This table contains 6 crystals of space group P6_3mc that contain tellurium and their formation energy, mean nearest-neighbour distance, minimum optical phonon frequency and band gap, each calculated with rVV10 in the unnamed plane-wave code.

| crystal | formation energy (eV/atom) | mean nearest-neighbour distance (Å) | min. optical phonon at Γ (cm⁻¹) | band gap (eV) |
|---|---|---|---|---|
| ZnPbTe2 | -0.3141 | 2.803 | 17.30 | 0.415 |
| MoTeSe | -0.3654 | 2.642 | 23.55 | 0.633 |
| MoTe2 | -0.1721 | 2.766 | 10.61 | 0.730 |
| BiTeBr | -0.6186 | 3.101 | 20.16 | 0.927 |
| BiTeCl | -0.6831 | 3.038 | 20.80 | 0.990 |
| BiTeI | -0.5284 | 3.172 | 19.33 | 1.031 |

- At 3.172 Å, the mean nearest-neighbour distance of BiTeI is the largest in the set. That of MoTeSe, 2.642 Å, is the smallest.
- The mean nearest-neighbour distance is mostly larger where the band gap is larger, though not in every case.
- The tendency does not hold for MoTeSe and ZnPbTe2. The band gap of MoTeSe is larger, 0.633 eV against 0.415 eV, but its mean nearest-neighbour distance, 2.642 Å, is smaller than that of ZnPbTe2, 2.803 Å.